## Computed band gap, volume per atom and effective electron mass for crystals that contain scandium

The table we put together listed the band gap, volume per atom and effective electron mass of 10 crystals that contain scandium, all calculated with PBEsol in VASP.

```
crystal	structure	band gap (eV)	volume per atom (Å³)	electron mass (mₑ)
LaScAg2O4	P2/c	2.486	16.1	0.67
LaYSc2O6	Fm-3m	2.459	12.8	0.56
Sc2CuAgCl8	P-4	2.195	27.6	0.94
ScTaVAlO8	I-4	1.994	10.0	1.08
LuScAl2O6	Fm-3m	1.789	9.5	0.64
ScInTl2F6	Fm-3m	1.772	18.5	0.53
ScAlGaN3	Imm2	1.576	9.7	0.48
ScAl2InSb4	Pmm2	0.664	32.0	0.58
ScAlN2	P2/m	0.576	9.8	0.30
Y3Sc2InN6	P3m1	0.416	13.0	0.29
```

Of all the crystals, ScAl2InSb4 had the largest volume per atom, 32.0 Å³, and LuScAl2O6 had the smallest volume per atom, 9.5 Å³. Put side by side, volume per atom and effective electron mass showed no clear relation for these crystals. Averaged over the 3 crystals that contain indium, the volume per atom came to 21.2 Å³, and over the rest to 13.6 Å³.